Data for films with (100) faces: ionisation energy, band gap and electron affinity

Listed here are the ionisation energy, band gap and electron affinity of 9 films with (100) faces, each value calculated with PBEsol in VASP.

| crystal | crystal structure | film | ionisation energy (eV) | band gap (eV) | electron affinity (eV) |
|---|---|---|---|---|---|
| MgF2(100) | rutile | 9.3 Å | 9.5 | 6.5 | 3.06 |
| PbO2(100) | rutile | 5.0 Å | 7.7 | 0.9 | 6.89 |
| ZrTiO4(100) | Pmma | 5.8 Å | 6.5 | 2.2 | 4.26 |
| LiGaSeS(100) | Pmn2_1 | 9.7 Å | 5.8 | 2.0 | 3.83 |
| InAlN2(100) | Pmn2_1 | 6.6 Å | 5.6 | 1.3 | 4.28 |
| Al2InAs3(100) | I-4m2 | 4.1 Å | 5.3 | 1.6 | 3.76 |
| Cu2AgCl3(100) | I-4m2 | 7.5 Å | 5.2 | 0.9 | 4.34 |
| K2Zn6O7(100) | P4_2/mnm | 10.8 Å | 5.1 | 1.1 | 3.98 |
| In2BSb3(100) | Imm2 | 8.4 Å | 4.5 | 0.2 | 4.33 |

- No crystal here has an electron affinity above that of PbO2(100) (6.89 eV) or below that of MgF2(100) (3.06 eV).
- I find that a larger electron affinity usually goes with a smaller band gap here.
- I note ZrTiO4(100) and Al2InAs3(100) as one departure from the rule. The electron affinity of ZrTiO4(100) (4.26 eV) is larger than that of Al2InAs3(100) (3.76 eV), and still its band gap, 2.2 eV, is larger than 1.6 eV.
- For the crystals that contain oxygen, 3 in all, the electron affinity averages 5.04 eV, while the others average 3.93 eV.